I used Elk 10.4.9 with RPBE+SOC to calculate the Fermi velocity and density of states near the Fermi level of 7 crystals of two elements. The table collects the results. The structures used here were relaxed beforehand with PBEsol. No calculation was needed for the mean atomic mass, since the formula fixes it.

```
crystal,structure,mean Fermi velocity (×10⁵ m/s),DOS within 0.2 eV of the Fermi level (states/eV per atom),mean atomic mass (u)
NiSi2,fluorite,6.561,0.30,38.29
CoSi2,fluorite,7.453,0.34,38.37
NbC,rock salt,8.158,0.36,52.46
ZrIr3,Cu3Au type,4.983,0.68,166.97
RuSi2,fluorite,5.572,0.73,52.41
TaGe,zinc blende,3.642,0.82,126.79
ZrRu3,Cu3Au type,4.693,1.07,98.61
```

In this table the highest Fermi velocity belongs to NbC, with 8.158 ×10⁵ m/s, and the lowest Fermi velocity to TaGe, with 3.642 ×10⁵ m/s. As a rule, the density of states near the Fermi level falls as the Fermi velocity rises in this table, though not in every case. I note NbC and NiSi2 as one departure from the rule. The Fermi velocity of NbC (8.158 ×10⁵ m/s) is higher than that of NiSi2 (6.561 ×10⁵ m/s), and still its density of states near the Fermi level, 0.36 states/eV per atom, is higher than 0.30 states/eV per atom.